## Crystals that contain copper: elastic constant C33, density and formation energy

The table below gives the calculated elastic constant C33, density and formation energy of 9 crystals that contain copper, obtained with PET-MAD-S 1.6 in UPET 0.3.1. Some of these crystals exist only on paper, and calculations of this sort do not show which of them can be made.

```
crystal     structure  C33 (GPa)  density (g/cm³)  formation energy (eV/atom)
NaCuICl        P4/mmm      40.08             4.31                      -1.016
CuAgHgGeS4        I-4      73.27             5.54                      -0.356
Sc2CuAg          P4mm      89.31             5.72                      -0.168
InCuSe2           R3m      94.95             5.71                      -0.506
CuSiP2          I-42d     123.15             3.61                      -0.181
InCuAu2        P4/mmm     126.95            14.01                      -0.075
CaZn3Cu2       P6/mmm     135.45             6.28                      -0.268
CuAu6            R-3m     160.58            17.36                       0.002
Ga2CuGeN4       P-6m2     265.69             6.32                      -0.025
```

The formation energy generally follows the elastic constant C33: where one is higher, the other is usually higher. The tendency does not hold for CaZn3Cu2 against Sc2CuAg: the elastic constant C33 is higher for CaZn3Cu2 (135.45 GPa against 89.31 GPa), whereas its formation energy is lower (-0.268 eV/atom against -0.168 eV/atom). The highest elastic constant C33 belongs to Ga2CuGeN4 (265.69 GPa), the lowest elastic constant C33 to NaCuICl (40.08 GPa).